## Point defects in crystals that contain phosphorus: change in volume per atom and distance to the site's neighbours

All the values in the table below come from calculations, not measurements: PBE in VASP 6.6.1 was used to work out the change in volume per atom and distance to the site's neighbours of 16 point defects in crystals that contain phosphorus.

| crystal | crystal structure | defect | change in volume (%) | mean distance to neighbours (Å) |
|---|---|---|---|---|
| Ga3In3As5P | P3m1 | 20% C | -8.51 | 2.2894 |
| In3AsPN | P3m1 | C-doped, cell of 24 atoms | -0.31 | 2.3019 |
| Ga2BP3 | Pm | Ge-doped, cell of 24 atoms | -0.22 | 2.3314 |
| AlGa2PN2 | Cm | As-doped, cell of 36 atoms | 0.84 | 2.3346 |
| GaAlP2 | R3m | Zn-doped, cell of 28 atoms | -0.16 | 2.3769 |
| TlSbPF | R3m | As-doped, cell of 28 atoms | -0.72 | 2.4267 |
| Al5GaAsP5 | Cm | 10% S | -0.64 | 2.4482 |
| AlGaPN | Pmm2 | Se-doped, cell of 32 atoms | 0.95 | 2.4493 |
| Al4AsP3 | R3m | S-doped, cell of 32 atoms | -0.51 | 2.4616 |
| Ga2In3As2P3 | R3m | 11.1% Si | 0.32 | 2.5621 |
| Al4In3As2P5 | Cm | Ge-doped, cell of 28 atoms | 0.05 | 2.5756 |
| Nb6AsP5 | Cm | Zr-doped, cell of 36 atoms | 0.85 | 2.6206 |
| AlP | wurtzite | Te-doped, cell of 36 atoms | 1.83 | 2.6822 |
| GaIn3As2P2 | Cm | Pb-doped, cell of 32 atoms | 1.40 | 2.7357 |
| In2AsP | R3m | Pb-doped, +3% biaxial strain in the (0001) plane, cell of 28 atoms | 0.59 | 2.7729 |
| Al2In2Sb2AsP | Pmm2 | 12.5% Sn | 2.09 | 2.7886 |

The change in volume per atom ranges from -8.51 % for Ga3In3As5P with 20% C up to 2.09 % for Al2In2Sb2AsP with 12.5% Sn. As a rule, crystals with a larger distance to the site's neighbours also have a larger change in volume per atom, though there are exceptions. Compared with As-doped AlGa2PN2, S-doped Al4AsP3 has the larger distance to the site's neighbours (2.4616 Å against 2.3346 Å), yet its change in volume per atom of -0.51 % is smaller than the 0.84 % of As-doped AlGa2PN2. Comparing As-doped TlSbPF with C-doped In3AsPN gives another counter-example. Of the two, As-doped TlSbPF has the larger distance to the site's neighbours, 2.4267 Å rather than 2.3019 Å, and yet the change in volume per atom of As-doped TlSbPF, -0.72 %, is smaller than the -0.31 % found for C-doped In3AsPN. The distance to the site's neighbours of Ga3In3As5P with 20% C is 2.2894 Å, very close to the 2.3019 Å of C-doped In3AsPN. Their change in volume per atom, on the other hand, is quite different, at -8.51 % and -0.31 %.